Using VASP at the PBE level, we have calculated the minimum direct gap and ionisation energy of 6 films with (0001) faces that contain silicon. The results are collected in the table below.

| crystal | crystal structure | film | minimum direct gap (eV) | ionisation energy (eV) |
|---|---|---|---|---|
| MgSiO3(0001) | R-3 | 18.3 Å | 4.24 | 5.1 |
| SiO2(0001) | P3_121 | 7.4 Å | 3.53 | 8.4 |
| SiSn(0001) | P-6m2 | 14.1 Å, H-capped | 0.21 | 4.4 |
| Si(0001) | P6_3/mmc | 6.4 Å, H-capped | 1.69 | 4.8 |
| Si5S2O8(0001) | – | 9 Å, S at the surface | 2.88 | 7.1 |
| Si5Se2O8(0001) | – | 9 Å, Se at the surface | 2.38 | 6.4 |

MgSiO3(0001) shows the largest minimum direct gap of the set (4.24 eV). At the other end lies SiSn(0001), with 0.21 eV. In broad terms, the ionisation energy tends to be higher where the minimum direct gap is larger. One exception is MgSiO3(0001) relative to Si5S2O8(0001). The minimum direct gap is 4.24 eV for MgSiO3(0001) and 2.88 eV for Si5S2O8(0001), but the ionisation energy of MgSiO3(0001), 5.1 eV, is lower than the 7.1 eV of Si5S2O8(0001).